Calculations with PBE in SIESTA 5.4.2 provided the net spin moments per atom of 15 crystals that contain tungsten, which are presented in the following table. Structural relaxation was carried out beforehand with a different method, PBEsol. The mean atomic mass is determined by the formula of each crystal and is therefore independent of the calculations.

| crystal | structure | mean atomic mass (u) | net moment per atom (μB) |
|---|---|---|---|
| Co2W | I4/mmm | 101 | 0.75 |
| Mn3WO6 | R3 | 44 | 0.50 |
| Ba2FeWO6 | Fm-3m | 61 | 0.40 |
| FeCo2WP2 | Pmn2_1 | 70 | 0.40 |
| Sr2CoWO6 | Fm-3m | 51 | 0.30 |
| MnCo4W3P4 | Pm | 81 | 0.28 |
| FeCo4W3P4 | Pm | 81 | 0.24 |
| CrW2MoN4 | Cm | 71 | 0.22 |
| Co3W | P6_3/mmc | 90 | 0.21 |
| Nb2VWO8 | Cmm2 | 46 | 0.20 |
| Ta2MnCrW2 | C2/m | 139 | 0.19 |
| CoW15 | Pm-3m | 176 | 0.11 |
| VCo4W3P4 | Pm | 80 | 0.04 |
| WMoSi2O8 | Immm | 39 | 0.02 |
| RuWO5 | I4mm | 52 | 0.01 |

The data do not indicate a systematic dependence of the mean atomic mass on the net spin moment per atom.